Calculated ionisation energy, band gap and energy above the bulk of sheets that contain tungsten

This table covers 11 sheets that contain tungsten. Its columns give the ionisation energy, band gap and energy above the bulk, computed with r2SCAN+D3(BJ) using VASP 6.6.1.

```
crystal           form  ionisation energy (eV)  band gap (eV)  energy above the bulk (J/m²)
WMoSe2S2      5 layers                     5.2           1.04                         0.473
WMoSe4        3 layers                     5.2           1.20                         0.468
WS3           2 layers                     6.0           1.22                         0.372
WS2           4 layers                     5.3           1.28                         0.491
WMoS4         2 layers                     5.6           1.35                         0.471
W2TeSe3       2 layers                     5.3           1.35                         0.470
WMo2Se6   single layer                     5.5           1.59                         0.439
WSe2      single layer                     5.3           1.69                         0.457
Cu2WS4        4 layers                     5.9           1.70                         0.381
WMo3S8    single layer                     6.1           1.81                         0.445
W2SeS3    single layer                     5.7           1.89                         0.451
```

The ionisation energy and the energy above the bulk tend to go opposite ways. A higher ionisation energy usually comes with a lower energy above the bulk. There can be exceptions. Compare WMoS4 with WSe2. The ionisation energy is 5.6 eV for WMoS4 and 5.3 eV for WSe2. The energy above the bulk is 0.471 J/m² for WMoS4 and 0.457 J/m² for WSe2. So here the trend breaks, since the energy above the bulk of WMoS4 is higher. WS2 has the highest energy above the bulk here, 0.491 J/m². WS3 has the lowest, 0.372 J/m².